Each of the 8 films with (110) faces in the table has been treated with WC in SIESTA 5.4.2, and the electron affinity, band gap and ionisation energy given there are the results of these calculations. The structures used here are those obtained from a preceding relaxation with PBEsol.

| crystal | crystal structure | film | electron affinity (eV) | band gap (eV) | ionisation energy (eV) |
|---|---|---|---|---|---|
| HgSe(110) | zinc blende | 13.1 Å | 4.891 | 0.412 | 5.304 |
| GaCuTe2(110) | I-42d | 6.4 Å | 4.596 | 0.268 | 4.864 |
| AlAs(110) | zinc blende | 14.1 Å | 4.491 | 0.774 | 5.265 |
| InAs(110) | zinc blende | 6.5 Å | 4.476 | 0.409 | 4.886 |
| GaN(110) | zinc blende | 4.9 Å | 4.185 | 1.349 | 5.534 |
| SiGe(110) | zinc blende | 9.8 Å, H-capped | 3.404 | 1.073 | 4.477 |
| Sc2Si2O7(110) | C2/m | 10.1 Å | 2.967 | 4.165 | 7.132 |
| ZrHfO4(110) | I4_1/a | 5.4 Å | 2.265 | 2.846 | 5.110 |

At the upper end of the band gap values stands Sc2Si2O7(110) with 4.165 eV. The lower end is held by GaCuTe2(110), with 0.268 eV. Broadly speaking, band gap and electron affinity move in opposite directions: the crystals whose band gap is larger mostly show a smaller electron affinity. A comparison of HgSe(110) with GaCuTe2(110) runs the other way. With 0.412 eV against 0.268 eV, the band gap of HgSe(110) is larger, while its electron affinity, 4.891 eV against 4.596 eV, is larger.